Computed band gap and formation energy for crystals of space group Cm

This table lists the band gap and formation energy of 16 crystals of space group Cm, calculated with PBE+D3(BJ) in Quantum ESPRESSO. No calculation is needed for the mean atomic mass, since the formula fixes it.

```
crystal        mean atomic mass (u)  band gap (eV)  formation energy (eV/atom)
GaB3PN3                       21.89          1.107                       -0.36
SiGeP2                        40.67          0.353                       -0.07
AlCuBr2Cl2                    53.54          1.537                       -1.04
AlAgBr2Cl2                    60.93          2.427                       -1.10
GaSb2AsP2                     75.02          0.000                        0.12
AlInSe3                       75.74          0.444                       -0.61
AlAuBr2Cl2                    75.78          1.316                       -0.92
GaCuIBr3                      83.31          0.147                       -0.67
InSb3Te4Se2                  114.84          0.000                       -0.18
Bi2I3Br3                     129.80          2.297                       -0.88
GeSnBi2Sb2Te8                133.83          0.169                       -0.17
InBi2Sb3Te9                  136.43          0.000                       -0.18
InBi2SbTe6                   142.01          0.000                       -0.20
GeSnBi4Te8                   146.29          0.199                       -0.21
Bi2Te2Se                     150.43          0.000                       -0.21
Bi3SbTe6                     151.43          0.159                       -0.20
```

At 0.12 eV/atom, the formation energy of GaSb2AsP2 is the highest formation energy here. The lowest formation energy is that of AlAgBr2Cl2, at -1.10 eV/atom. There is a general tendency here: the formation energy is mostly lower where the band gap is larger.

SiGeP2 doesn't follow this tendency: its band gap is larger than that of Bi2Te2Se (0.353 eV against 0.000 eV), yet its formation energy is higher (-0.07 eV/atom against -0.21 eV/atom). The series AlCuBr2Cl2 -1.04 eV/atom, AlAgBr2Cl2 -1.10 eV/atom, AlAuBr2Cl2 -0.92 eV/atom swaps one element for the next one down its group, and the formation energy goes up at some steps and down at others.